## Density of states near the Fermi level and work function of films that contain tin

So what we're looking at is density of states near the Fermi level and work function for 10 films that contain tin, all calculated with r2SCAN in VASP. Before these calculations, the crystal structures had already been relaxed with PBE.

```
crystal          crystal structure    film  DOS within 0.2 eV of the Fermi level (states/eV per atom)  work function (eV)
Mn3Sn(0001)               P6_3/mmc   6.5 Å                                                      0.846                 4.2
CoNiCuSn(010)               P2_1/m   4.3 Å                                                      0.694                 4.6
Ni3Ag2Sn2(001)                C2/m  15.2 Å                                                      0.637                 4.3
PtSn4(001)                    Ccce   9.8 Å                                                      0.530                 4.5
CuAuSnBi(11-20)               P3m1   6.7 Å                                                      0.518                 4.5
SnBi(100)                    I-4m2  15.5 Å                                                      0.491                 4.2
ZrSn2(010)                    Fddd   7.3 Å                                                      0.474                 4.4
GeSn(010)                     Fmmm   5.5 Å                                                      0.428                 4.1
NiAuSn2(11-20)               P-3m1   4.2 Å                                                      0.409                 4.4
Si5SnC2(010)                    Cm   8.9 Å                                                      0.191                 4.9
```

Work function and density of states near the Fermi level don't seem to be connected in any clear way for these crystals.